The table lists refractive index at 589 nm with excitons and energy of the first bright exciton for 9 crystals of four elements, all computed with HSE06+BSE in VASP. Geometries come from an earlier relaxation with HSE06.

| crystal | structure | refractive index at 589 nm, with excitons | first bright exciton (eV) |
|---|---|---|---|
| ZrTiZn2O6 | R3 | 2.246 | 4.29 |
| CaNbNO2 | P4mm | 2.257 | 2.86 |
| Ca3NbVO8 | Cm | 1.990 | 3.79 |
| Li6PBrO5 | F-43m | 1.774 | 6.25 |
| TiZn2GeO6 | R3 | 2.229 | 3.95 |
| Zr2SiGeO8 | I-4m2 | 2.069 | 5.94 |
| ScInB2O6 | R-3 | 1.940 | 5.07 |
| SrNbNO2 | P4mm | 2.287 | 3.10 |
| LiNb2AgO6 | R3 | 2.364 | 3.41 |

The energy of the first bright exciton and the refractive index at 589 nm with excitons tend to move in opposite directions: higher energy of the first bright exciton, lower refractive index at 589 nm with excitons. ZrTiZn2O6 breaks the pattern relative to Ca3NbVO8, with a higher energy of the first bright exciton (4.29 eV vs 3.79 eV) but a higher refractive index at 589 nm with excitons (2.246 vs 1.990). For the 4 entries that contain niobium, the refractive index at 589 nm with excitons averages 2.224. The remaining ones average 2.052.

These results say nothing about whether each crystal can be synthesised, and a few of them exist only on paper.